### Volume per atom and density of crystals of space group C2/m

The 7 crystals of space group C2/m in this table are compared by volume per atom and density. The calculations used PET-OMat-S+D3(BJ) and were run in UPET. The mean atomic mass follows from the formula of each crystal and therefore does not depend on the calculations.

<table>
<tr><th>crystal</th><th>volume per atom (Å³)</th><th>density (g/cm³)</th><th>mean atomic mass (u)</th></tr>
<tr><td>PSeS</td><td>21.2</td><td>3.700</td><td>47</td></tr>
<tr><td>CuBiCl4</td><td>25.2</td><td>4.551</td><td>69</td></tr>
<tr><td>NbBiI8</td><td>38.9</td><td>5.615</td><td>132</td></tr>
<tr><td>CuAsCl4</td><td>22.6</td><td>3.436</td><td>47</td></tr>
<tr><td>CuSbCl4</td><td>24.5</td><td>3.693</td><td>55</td></tr>
<tr><td>Ga3SeS2</td><td>22.6</td><td>4.322</td><td>59</td></tr>
<tr><td>ZrHf2Se6</td><td>24.3</td><td>6.999</td><td>102</td></tr>
</table>

The volume per atom is largest for NbBiI8 (38.9 Å³) and smallest for PSeS (21.2 Å³). There is a general tendency for the mean atomic mass to be higher where the volume per atom is larger. The tendency does not hold for CuBiCl4 and ZrHf2Se6. The volume per atom of CuBiCl4, 25.2 Å³, is larger than that of ZrHf2Se6, 24.3 Å³, but its mean atomic mass, 69 u, is lower than the 102 u of ZrHf2Se6. The 3 crystals that contain selenium have a mean volume per atom of 22.7 Å³. For the others the mean is 27.8 Å³. Compare CuSbCl4 and ZrHf2Se6. Their volumes per atom, 24.5 Å³ and 24.3 Å³, are close, while their mean atomic masses, 55 u and 102 u, differ markedly.